**Results for crystals of three elements: volume per atom and density**

For 15 crystals of three elements, the volume per atom and density were calculated with r2SCAN, using VASP 6.6.1. The values are collected below.

```
crystal                    volume per atom (Å³)  density (g/cm³)
Be3HgO4 (I-42m)                           9.050            6.689
ScTaO4 (P-1)                             10.982            7.306
V3GaCo4 (I4/mmm)                         11.889            8.001
AlGa3H12 (R-3m)                          11.965            2.153
Zr7C3N4 (R-3m)                           12.529            6.917
Ta5SiC6 (P31m)                           12.602           11.034
MgNbO3 (cubic perovskite)                12.850            4.270
Si3GeO8 (P312)                           16.155            2.440
ThSO (P4/nmm)                            17.848            8.687
Ag3Au5Sn8 (C2/m)                         23.057           10.164
Al3InSe6 (Cm)                            23.748            4.682
TiSnSe4 (Imma)                           25.267            5.285
LaAuSn (P6_3mc)                          26.340            9.553
BaSrIn6 (Fm-3m)                          29.627            6.402
SrSnSe3 (P6_3mc)                         29.802            4.939
```

Of the crystals in the table, Ta5SiC6 has the highest density, 11.034 g/cm³, and AlGa3H12 the lowest, 2.153 g/cm³. There is no clear connection here between the density and the volume per atom. To get the density, divide the mean atomic mass (in u) by the volume per atom (in Å³) and multiply by 1.6605. The result is in g/cm³.